The table below lists the lattice parameter c, lattice parameter b and volume per atom of 17 crystals of space group C222 that contain oxygen, all calculated with PET-OMAD-S in UPET 0.3.1.

| crystal | c (Å) | b (Å) | volume per atom (Å³) |
|---|---|---|---|
| Ti2SnO6 | 6.3811 | 10.21 | 20.8 |
| Ti2GeO6 | 6.1637 | 9.67 | 18.7 |
| Ge2SnO6 | 6.1111 | 9.77 | 18.3 |
| ZrSi2O6 | 6.0088 | 9.91 | 17.1 |
| HfSi2O6 | 5.9809 | 9.84 | 16.9 |
| Si2SnO6 | 5.8762 | 9.52 | 16.2 |
| TiSi2O6 | 5.8184 | 9.43 | 15.7 |
| Ti2CO6 | 5.7385 | 8.63 | 15.0 |
| TaNb3O8 | 5.7008 | 8.75 | 11.8 |
| Si2GeO6 | 5.6692 | 9.05 | 14.7 |
| Zr3TiO8 | 5.5659 | 10.43 | 13.4 |
| Zr2HfTiO8 | 5.5548 | 10.41 | 13.4 |
| ZrHf2TiO8 | 5.5495 | 10.37 | 13.3 |
| ZrHfTi2O8 | 5.4786 | 10.11 | 12.6 |
| ZrTi3O8 | 5.4033 | 9.90 | 12.0 |
| HfTi3O8 | 5.3919 | 9.87 | 11.9 |
| ZrHfSi2O8 | 5.2486 | 9.83 | 11.3 |

In this table the lattice parameter b and the lattice parameter c show no clear relation to each other. The 7 crystals that contain zirconium have a mean lattice parameter b of 10.14 Å, the others one of 9.47 Å. Do not expect a simple trend in TiSi2O6 9.43 Å, ZrSi2O6 9.91 Å, HfSi2O6 9.84 Å: a single element moves down its group, but the lattice parameter b neither rises nor falls throughout. The lattice parameter b is largest for Zr3TiO8 (10.43 Å) and smallest for Ti2CO6 (8.63 Å).